This section reports calculated formation energy, density of states near the Fermi level, mean nearest-neighbour distance and density for 9 crystals of space group P-6m2. All values come from LDA calculations carried out in CP2K 2026.2.

| crystal | formation energy (eV/atom) | DOS within 0.2 eV of the Fermi level (states/eV per atom) | mean nearest-neighbour distance (Å) | density (g/cm³) |
|---|---|---|---|---|
| Zn2PBr | -0.19 | 0.15 | 2.46 | 4.765 |
| V2SiAs2S2 | -0.20 | 0.57 | 2.35 | 4.853 |
| Cd4As2Se | -0.06 | 0.08 | 2.56 | 5.709 |
| Ti4AlInN2 | -1.43 | 0.47 | 2.25 | 5.728 |
| ZnGa2GeO6 | -1.75 | 0.07 | 1.87 | 5.920 |
| Zr2GeO3 | -2.34 | 0.49 | 2.26 | 6.507 |
| MoAsBr | -0.10 | 0.90 | 2.59 | 7.434 |
| Ga5Hg | 0.09 | 0.34 | 2.91 | 8.209 |
| Zr2PbO3 | -2.44 | 0.50 | 2.30 | 8.713 |

The formation energy ranges from -2.44 eV/atom for Zr2PbO3 up to 0.09 eV/atom for Ga5Hg. As a rule, though not without exceptions, the crystals with a higher formation energy are also those with a larger mean nearest-neighbour distance. An exception is Ti4AlInN2 compared with Zr2PbO3: although the formation energy of Ti4AlInN2 is higher (-1.43 eV/atom against -2.44 eV/atom), its mean nearest-neighbour distance is smaller (2.25 Å against 2.30 Å).

LDA usually gives volumes slightly smaller than measured, and so densities slightly too high.